## Mean nearest-neighbour distance and minimum direct gap of crystals that contain selenium

The table below lists the mean nearest-neighbour distance and minimum direct gap of 15 crystals that contain selenium, all calculated with rSCAN in GPAW 26.7.0.

```
crystal	structure	mean nearest-neighbour distance (Å)	minimum direct gap (eV)
GeSe2	I-42d	2.370	2.20
Zn3TeSeS	P3m1	2.422	0.88
TaCu3Se4	P-43m	2.445	2.23
AlGaSe5	I-4	2.456	2.06
ZnCdSe2	P3m1	2.502	1.20
HfSeO	half-Heusler	2.563	1.36
CdSe	wurtzite	2.651	1.06
HgCdSe2	P-4m2	2.661	0.18
Cd2TeSe	P-4m2	2.713	0.88
NaInSe2	R-3m	2.833	1.72
CdSe	NiAs type	2.852	0.54
KLiSe	P4/nmm	2.873	3.19
NaSbSe2	R-3m	2.925	1.15
Na2Se	antifluorite	2.942	2.57
Rb2Se	antifluorite	3.485	2.43
```

We looked for a trend between the mean nearest-neighbour distance and the minimum direct gap here and found none worth stating. The minimum direct gap spans the range from 0.18 eV for HgCdSe2 to 3.19 eV for KLiSe. The mean nearest-neighbour distance of NaSbSe2 (2.925 Å) is very close to that of Na2Se (2.942 Å), while the minimum direct gap is clearly different: 1.15 eV for NaSbSe2 and 2.57 eV for Na2Se. If we split the table into the 5 crystals that contain cadmium and the rest, the mean minimum direct gap comes out at 0.77 eV and 1.98 eV respectively.